**Maximum zone-centre phonon frequency without LO shift and elastic constant C11 computed for crystals of space group P4/mmm that contain mercury**

This table holds maximum zone-centre phonon frequency without LO shift and elastic constant C11 for 13 crystals of space group P4/mmm that contain mercury, each obtained from PET-OMat-S calculations run in UPET.

| crystal | max. phonon at Γ, no LO shift (cm⁻¹) | C11 (GPa) |
|---|---|---|
| Ba2Ca2HgPd3O8 | 614.44 | 201.60 |
| NaHgCl2 | 149.10 | 34.80 |
| GaHgRe2 | 253.94 | 63.42 |
| ZnAl6Hg | 264.54 | 93.83 |
| Zn2NiHg | 205.91 | 96.08 |
| Ba2MnHgS4 | 330.64 | 64.81 |
| HgPd | 148.24 | 148.67 |
| Al3Ni12Hg | 329.19 | 230.46 |
| CsHg4As3 | 129.09 | 36.09 |
| Cs2HgPbBr6 | 134.86 | 38.37 |
| AuHg2 | 113.69 | 29.58 |
| CaHgSn2 | 174.67 | 60.54 |
| HgPbBi2 | 62.50 | 48.24 |

Of all entries, Ba2Ca2HgPd3O8 reaches the highest maximum zone-centre phonon frequency without LO shift (614.44 cm⁻¹), while HgPbBi2 has the lowest (62.50 cm⁻¹). Crystals with a higher maximum zone-centre phonon frequency without LO shift mostly have a higher elastic constant C11 as well.

The trend breaks for GaHgRe2 and HgPd. Although the maximum zone-centre phonon frequency without LO shift of GaHgRe2 is higher, at 253.94 cm⁻¹ against 148.24 cm⁻¹, its elastic constant C11 of 63.42 GPa is lower than the 148.67 GPa of HgPd. The maximum zone-centre phonon frequency without LO shift barely differs between Ba2MnHgS4 (330.64 cm⁻¹) and Al3Ni12Hg (329.19 cm⁻¹). The elastic constant C11 does: 64.81 GPa against 230.46 GPa.